For 12 point defects in crystals that contain sulfur, we calculated the maximum shift of a host atom, defect formation energy and density of states near the Fermi level with rVV10 as implemented in the unnamed plane-wave code.

```
crystal     crystal structure                                            defect  max. shift of a host atom (Å)  defect formation energy (eV)  DOS within 0.4 eV of the Fermi level (states/eV per atom)
NbMoS4                  P-6m2                      Mo vacancy, cell of 23 atoms                          0.625                          5.53                                                      0.556
TaWSe2S2                 P3m1  W-on-Se antisite (next to 3 W), cell of 24 atoms                          0.150                          5.02                                                      0.513
TaPt3Se4S4               P3m1        Pt vacancy (site 1 of 3), cell of 35 atoms                          0.266                          3.30                                                      0.480
Hf4TaTe4S6              P-3m1                 Te interstitial, cell of 46 atoms                          0.637                          2.83                                                      0.444
TiNb2PtS8                P3m1        Nb vacancy (site 1 of 2), cell of 35 atoms                          0.205                          4.67                                                      0.444
TaSn2Se4S2               P3m1        Se vacancy (site 2 of 4), cell of 35 atoms                          0.704                          1.06                                                      0.334
Zr3PtTe4S4                 Pm        Zr vacancy (site 2 of 3), cell of 23 atoms                          2.078                          5.21                                                      0.321
HfWSe2S2                 P3m1        Se vacancy (next to 3 W), cell of 23 atoms                          0.173                          3.47                                                      0.290
GaNiS2Br2                Pmm2                  S interstitial, cell of 25 atoms                          1.168                          0.73                                                      0.287
Zr2TiSe4S2               P3m1                  F interstitial, cell of 37 atoms                          0.385                         −2.09                                                      0.194
Hf2TeSeS2                P3m1                 Te interstitial, cell of 25 atoms                          1.401                          2.87                                                      0.191
ReMo3TeS7                P3m1                  F interstitial, cell of 37 atoms                          0.229                         −2.29                                                      0.150
```

Crystals with a higher density of states near the Fermi level tend to have a higher defect formation energy as well. The Pt vacancy in TaPt3Se4S4 and the Zr vacancy in Zr3PtTe4S4 run against this tendency. The Pt vacancy in TaPt3Se4S4 has the higher density of states near the Fermi level of the two (0.480 states/eV per atom against 0.321 states/eV per atom), yet its defect formation energy is lower (3.30 eV against 5.21 eV).